Computed maximum atomic spin moment and maximum gap near the Fermi level for a set of point defects in crystals that contain calcium

The table below lists the maximum atomic spin moment and maximum gap near the Fermi level of 13 point defects in crystals that contain calcium, all calculated with PBEsol in VASP.

| crystal | crystal structure | defect | max. spin moment of an atom (μB) | max. gap near the Fermi level (eV) |
|---|---|---|---|---|
| CaCr2O4 | spinel | Cd-doped, cell of 28 atoms | 2.81 | 0.93 |
| Ca6MnN5 | P6_3/mcm | N interstitial, cell of 25 atoms | 1.52 | 0.46 |
| Ca4Al6O13 | I-43m | 7.69% N | 0.54 | 2.21 |
| CaH12Br2O6 | P321 | Br interstitial, cell of 43 atoms | 0.38 | 2.96 |
| CaCl2 | Pnnm | 25% Sb | 0.36 | 2.10 |
| Ca2BrN | R-3m | Ca vacancy, +2.25% biaxial strain in the (0001) plane, cell of 27 atoms | 0.36 | 2.30 |
| Ca3CdO4 | Cmmm | P-doped, cell of 32 atoms | 0.31 | 1.31 |
| Rb2CaZnF6 | P4/mmm | F vacancy (next to 1 Zn), cell of 29 atoms | 0.27 | 2.75 |
| CaMgAsI | Pmm2 | Ge-doped, cell of 32 atoms | 0.27 | 0.52 |
| CaGa2S4 | Cccm | Ga-on-Ca antisite, cell of 28 atoms | 0.26 | 1.86 |
| CaMgO4 | P2_1/c | Ca vacancy, cell of 23 atoms | 0.21 | 2.61 |
| Ca2NCl | R-3m | Si-doped, cell of 28 atoms | 0.20 | 1.03 |
| CaLiP | P-62m | P vacancy (next to 3 Ca and 6 Li), cell of 26 atoms | 0.03 | 0.70 |

Of all the crystals listed, the Br interstitial in CaH12Br2O6 has the largest maximum gap near the Fermi level (2.96 eV) and the N interstitial in Ca6MnN5 the smallest maximum gap near the Fermi level (0.46 eV). Set against each other, the maximum gaps near the Fermi level and maximum atomic spin moments of these crystals scatter without a clear pattern.